On the gap between filled and empty levels and maximum shift of a host atom of point defects in crystals that contain thallium

For 8 point defects in crystals that contain thallium, the table gives the gap between filled and empty levels and maximum shift of a host atom. The values come from calculations with PBE, carried out in the unnamed code.

```
crystal,crystal structure,defect,gap between filled and empty levels (eV),max. shift of a host atom (Å)
TlI,I4/mmm,"I interstitial, +1% biaxial strain in the (001) plane, cell of 33 atoms",0.000,0.600
CsTlSnF6,P3m1,"O interstitial, cell of 28 atoms",1.654,1.304
Tl3AsSe3,R3m,"As interstitial, cell of 29 atoms",0.000,1.227
InTlP2S7,C2,"In interstitial, cell of 34 atoms",0.000,0.291
RbTl5BrCl5,Pmmm,"Cl vacancy (site 1 of 3), cell of 23 atoms",0.000,0.095
TlBr,rock salt,"Tl interstitial, cell of 33 atoms",0.000,0.420
TlGeI3,Cmcm,"Ge vacancy, cell of 29 atoms",0.750,1.026
Tl3AsSe2S,Cm,"Se vacancy, cell of 27 atoms",0.504,0.655
```

The maximum shift of a host atom broadly follows the gap between filled and empty levels. The tendency does not hold for the Se vacancy in Tl3AsSe2S and the As interstitial in Tl3AsSe3. Although the gap between filled and empty levels is larger for the Se vacancy in Tl3AsSe2S, at 0.504 eV compared with 0.000 eV, its maximum shift of a host atom of 0.655 Å is smaller than the 1.227 Å of the As interstitial in Tl3AsSe3. Of all crystals in the table, the O interstitial in CsTlSnF6 has the largest maximum shift of a host atom, at 1.304 Å. The smallest maximum shift of a host atom belongs to the Cl vacancy in RbTl5BrCl5, at 0.095 Å.